# Results for crystals of space group Amm2 that contain germanium: minimum optical phonon frequency, maximum zone-centre phonon frequency without LO shift, mean nearest-neighbour distance and band gap

Using VASP 6.6.1 with PBE, we computed minimum optical phonon frequency, maximum zone-centre phonon frequency without LO shift, mean nearest-neighbour distance and band gap for 8 crystals of space group Amm2 that contain germanium. The values follow.

```
crystal    min. optical phonon at Γ (cm⁻¹)  max. phonon at Γ, no LO shift (cm⁻¹)  mean nearest-neighbour distance (Å)  band gap (eV)
ScNbGe2O6                             87.6                                734.74                                 1.93          2.947
HfGeO3                              -215.0                                607.18                                 1.96          2.524
TiGeO3                              -167.2                                671.35                                 1.86          2.064
TiGe2SnO6                           -194.9                                712.83                                 1.92          1.380
SiGe7                                 53.0                                363.34                                 2.46          0.000
NiPdGe                                74.5                                268.51                                 2.42          0.000
ZrTiGe2                               50.6                                265.92                                 2.67          0.000
Si3Ge4Sn                              40.6                                379.24                                 2.45          0.000
```

Broadly, a crystal with a higher maximum zone-centre phonon frequency without LO shift also has a larger band gap. One case against the tendency is TiGe2SnO6 versus HfGeO3: maximum zone-centre phonon frequency without LO shift 712.83 cm⁻¹ against 607.18 cm⁻¹, but band gap 1.380 eV against 2.524 eV, so the band gap of TiGe2SnO6 is smaller. Averaged over the 4 crystals that contain oxygen, the band gap is 2.229 eV. For the rest it is 0.000 eV. Negative frequencies in the table denote imaginary modes, so the structure is not stable in this form.